**Calculated volume per atom, band gap and effective hole mass of crystals of space group C2/m**

For 6 crystals of space group C2/m, the volume per atom, band gap and effective hole mass were calculated with r2SCAN using the unnamed code, and the results are given below.

```
crystal	volume per atom (Å³)	band gap (eV)	hole mass (mₑ)
MgSn2Pb3Te6	32.655	0.77	0.13
Cd4PbSe5	24.135	0.51	0.41
Y6AlGaN8	13.178	0.93	0.48
ZrTiZn2O6	12.448	2.65	0.92
Mg2V2O7	12.043	2.86	2.25
Sc4InN5	11.630	1.11	0.55
```

Crystals with a larger effective hole mass tend to have a larger band gap as well. An exception to this tendency is Cd4PbSe5: its effective hole mass is larger than that of MgSn2Pb3Te6 (0.41 mₑ against 0.13 mₑ), yet its band gap is smaller (0.51 eV against 0.77 eV). The largest band gap in the table is found for Mg2V2O7 (2.86 eV), the smallest for Cd4PbSe5 (0.51 eV).